**Elastic constant C44, elastic constant C13 and electronic permittivity, crystals that contain oxygen**

Listed below are 8 crystals that contain oxygen. Their elastic constant C44, elastic constant C13 and electronic permittivity were calculated in VASP with PBE.

```
crystal    structure  C44 (GPa)  C13 (GPa)  electronic relative permittivity
ZrO2        P4_2/mnm      92.45        138                               5.1
AlInO3           R3c      84.00         81                               4.2
MgGeO3           R-3      79.17         75                               3.6
NaLuO2      I4_1/amd      71.91         64                               3.6
MgZrO3           R-3      64.55         74                               4.1
Y2O3            R-3c      64.15         87                               4.1
MgZnSn2O6         R3      42.70         77                               4.3
Li2MgC2O6        R-3       0.78        -12                               2.6
```

Electronic permittivity is highest for ZrO2 (5.1) and lowest for Li2MgC2O6 (2.6). Mostly, a crystal with a higher electronic permittivity also has a higher elastic constant C13. An exception is MgZnSn2O6: its electronic permittivity is higher than that of Y2O3 (4.3 against 4.1), yet its elastic constant C13 is lower (77 GPa against 87 GPa).